**Comparing density and effective hole mass in crystals of space group Pm that contain nitrogen**

The table below lists the density and effective hole mass of 11 crystals of space group Pm that contain nitrogen. All values were calculated with PBEsol in VASP 6.6.1. Calculations of this kind do not tell us whether all of these crystals can actually be made. Some of them exist only on paper.

```
crystal      density (g/cm³)  hole mass (mₑ)
Sc3GaN4                  4.3            0.39
ScGa2InN4                5.7            0.44
GaInB2N4                 5.2            0.44
Sc6Al3InN10              4.8            0.68
Al2InBN4                 4.7            0.76
AlGaB4N6                 4.1            0.81
ZnAl6SiN8                3.7            1.12
Si5SnN8                  3.9            1.26
Sc2Al3B3N8               3.5            1.35
V3Ga3N8                  4.5            1.44
YScAl2N4                 3.9            1.75
```

Among these crystals, the density is highest for ScGa2InN4, where it reaches 5.7 g/cm³. It is lowest for Sc2Al3B3N8, at 3.5 g/cm³. In this table, a higher density mostly comes with a smaller effective hole mass. We should read this as a tendency, since not every pair of crystals follows it.

We can see an exception when we compare Sc6Al3InN10 with Sc3GaN4. Sc6Al3InN10 has the higher density (4.8 g/cm³ against 4.3 g/cm³), and yet its effective hole mass of 0.68 mₑ is larger than the 0.39 mₑ of Sc3GaN4. A second exception appears when we compare V3Ga3N8 with ZnAl6SiN8. The density of V3Ga3N8 is 4.5 g/cm³, against 3.7 g/cm³ for ZnAl6SiN8, yet its effective hole mass of 1.44 mₑ is larger than the 1.12 mₑ of ZnAl6SiN8.